### Volume per atom, maximum atomic spin moment and band gap on the k-point mesh of crystals of four elements

The following 15 crystals of four elements are listed with their volume per atom, maximum atomic spin moment and band gap on the k-point mesh, as calculated with PBE+U in the program VASP. Gaps under 0.1 eV are given as zero. Mean atomic masses are given for reference. They follow from the chemical formulas and are not results of the calculations.

```
crystal               volume per atom (Å³)  max. spin moment of an atom (μB)  gap on the k-point mesh (eV)  mean atomic mass (u)
Li4VO4F (Cc)                          11.5                               0.0                          4.05                  16.2
Cs2KVF7 (P4/mbm)                      20.6                               1.0                          1.99                  44.4
YV2AgO6 (Pmn2_1)                      11.3                               1.0                          0.67                  39.5
Ba2Y2Ni4O11 (Cmmm)                    12.2                               1.4                          0.00                  45.4
Na2NiBiF7 (Ima2)                      14.9                               1.8                          4.14                  40.6
V2Be2GeO7 (P-42_1m)                   10.7                               1.9                          2.41                  25.4
KCo4BiO7 (Cmc2_1)                     13.8                               2.6                          0.00                  45.8
Na11Li3Co2O9 (P3)                     13.5                               2.6                          1.22                  21.4
Ca2CoSi2O7 (P-42_1m)                  13.2                               2.7                          3.33                  25.6
BaLaCrO4 (Cmcm)                       14.5                               2.9                          2.57                  56.0
CrCd3RhO6 (R-3c)                      13.6                               2.9                          0.12                  53.5
Na2CoNiF7 (Imma)                      12.8                               3.3                          1.23                  27.0
Na3Fe2SbO6 (C2/m)                     11.9                               3.7                          1.70                  33.2
SrMn2TlF7 (Imma)                      16.4                               4.7                          3.69                  48.6
Eu6Ir2N6O (R-3)                       17.8                               6.7                          0.00                  93.1
```

The volume per atom generally follows the mean atomic mass. A higher mean atomic mass usually comes with a larger volume per atom, though not in every case. The trend does not hold everywhere. Compared with Na11Li3Co2O9, YV2AgO6 has a higher mean atomic mass (39.5 u against 21.4 u), but its volume per atom is smaller (11.3 Å³ against 13.5 Å³). Likewise, the volume per atom of BaLaCrO4 is smaller than that of Cs2KVF7 (14.5 Å³ and 20.6 Å³), even though BaLaCrO4 has a higher mean atomic mass (56.0 u and 44.4 u). The volume per atom ranges from 10.7 Å³ for V2Be2GeO7 to 20.6 Å³ for Cs2KVF7.

Some of the crystals considered here exist only on paper, and calculations like these do not show whether all of them can be made.